**Overview of formation energy and mean nearest-neighbour distance in crystals that contain zirconium**

Values of formation energy and mean nearest-neighbour distance were calculated for 11 crystals that contain zirconium using PBEsol in Quantum ESPRESSO 7.5 and are tabulated here.

| crystal | structure | formation energy (eV/atom) | mean nearest-neighbour distance (Å) |
|---|---|---|---|
| ZrTiV4Si12 | P2 | −0.581 | 2.492 |
| ZrHfNi6 | P-6m2 | −0.510 | 2.490 |
| BaCa3Zr4O12 | P-42m | −3.339 | 2.165 |
| KScZr2O6 | I-42m | −3.132 | 2.155 |
| ZrTiSn2O6 | Fm-3m | −2.351 | 2.134 |
| Zr2As2S | P6_3/mmc | −0.882 | 2.630 |
| ZrNiGe2 | P4/nmm | −0.658 | 2.552 |
| Zr7HfC8 | C2/m | −0.946 | 2.326 |
| Zr3Ti5N4 | Amm2 | −1.421 | 2.108 |
| ZrSi | NiAs type | −0.527 | 2.726 |
| Zr2CN | Fd-3m | −1.496 | 2.304 |

At −0.510 eV/atom, the formation energy of ZrHfNi6 is the highest in the set. The formation energy of BaCa3Zr4O12, −3.339 eV/atom, is the lowest. Ranked by formation energy, the crystals largely follow the same ranking in mean nearest-neighbour distance, but the match is not exact.

ZrHfNi6 is an exception to this: its formation energy is higher than that of Zr2As2S (−0.510 eV/atom against −0.882 eV/atom), yet its mean nearest-neighbour distance is smaller (2.490 Å against 2.630 Å). The 3 crystals that contain oxygen have a mean formation energy of −2.941 eV/atom, against −0.878 eV/atom for the others.